Below are 6 crystals of space group C2/c that contain phosphorus with their minimum direct gap and lattice parameter a. The values come from r2SCAN calculations run in VASP 6.6.1.

| crystal | minimum direct gap (eV) | a (Å) |
|---|---|---|
| PtP2 | 0.47 | 7.004 |
| NiP2 | 0.60 | 6.461 |
| VPO5 | 1.51 | 7.155 |
| K2P4S7 | 1.85 | 9.901 |
| NbPO5 | 3.36 | 7.461 |
| TaPO5 | 4.14 | 7.450 |

Where the minimum direct gap is larger, the lattice parameter a is mostly larger too. Compare TaPO5 with K2P4S7. With 4.14 eV against 1.85 eV, TaPO5 has the larger minimum direct gap. Its lattice parameter a, however, is smaller, at 7.450 Å against 9.901 Å. Among these crystals, K2P4S7 has the largest lattice parameter a (9.901 Å) and NiP2 the smallest lattice parameter a (6.461 Å). The lattice parameter a shows no consistent direction along VPO5 7.155 Å, NbPO5 7.461 Å, TaPO5 7.450 Å, where one element moves down its group.